### A table of crystals with the cubic perovskite structure with their minimum direct gap and lattice parameter a

Here are 15 crystals with the cubic perovskite structure. For each one the table gives the minimum direct gap and lattice parameter a. These are calculated values, from r2SCAN runs in GPAW 26.7.0.

```
crystal,minimum direct gap (eV),a (Å)
LiTaO3,3.67,3.931
NaNbO3,2.89,3.938
PbTiO3,1.93,3.940
TaAgO3,2.63,3.959
KZnF3,6.61,4.046
LiCdF3,5.33,4.346
CsCaF3,8.04,4.522
RbSnF3,1.81,4.687
BaLiCl3,4.86,4.877
LiCdCl3,3.49,5.152
NaCdCl3,3.45,5.160
CsCaCl3,6.36,5.410
NaCaBr3,4.14,5.648
CsCaBr3,5.46,5.714
TlGeI3,0.34,5.826
```

Knowing the lattice parameter a of a crystal here does not help to guess its minimum direct gap. 4 crystals in the table contain oxygen. Their mean lattice parameter a is 3.942 Å. The rest average 5.035 Å.